Below are density of states near the Fermi level, surface energy and mean nearest-neighbour distance for 11 films that contain silicon. They come from calculations with PBE, carried out in VASP 6.6.1.

```
crystal	crystal structure	film	DOS within 0.2 eV of the Fermi level (states/eV per atom)	surface energy (J/m²)	mean nearest-neighbour distance (Å)
Al2Si(10-10)	CdI2 type	12.3 Å	0.47	0.86	2.688
CoNi4Si10(001)	C2/m	8.1 Å	0.39	1.43	2.316
AlCo2Si2(0001)	P-3m1	13.9 Å	0.28	1.61	2.313
YAlSi(110)	Cmcm	14.9 Å	0.46	1.40	2.725
NiSi2(111)	fluorite	15.7 Å	0.33	1.02	2.339
TaSi2(0001)	P6_222	11.0 Å	0.74	2.37	2.595
VCoSi(100)	Pnma	11.9 Å	0.78	3.11	2.332
HfSi(001)	Pnma	5.2 Å	0.93	2.30	2.559
WSi2(100)	I4/mmm	4.8 Å	0.86	2.63	2.559
Ni2SiGe(010)	Pmn2_1	10.8 Å	0.47	1.61	2.331
CoSi2(111)	fluorite	18.6 Å	0.48	1.49	2.311
```

On the whole, the density of states near the Fermi level rises with the surface energy: where the surface energy is higher, the density of states near the Fermi level is mostly higher too. For AlCo2Si2(0001) and Al2Si(10-10) the order is different: AlCo2Si2(0001) has the higher surface energy (1.61 J/m² versus 0.86 J/m²), while its density of states near the Fermi level (0.28 states/eV per atom) is lower than that of Al2Si(10-10) (0.47 states/eV per atom). The 3 crystals that contain nickel have a mean density of states near the Fermi level of 0.40 states/eV per atom, the others one of 0.62 states/eV per atom. The highest density of states near the Fermi level in the table belongs to HfSi(001) (0.93 states/eV per atom), the lowest to AlCo2Si2(0001) (0.28 states/eV per atom).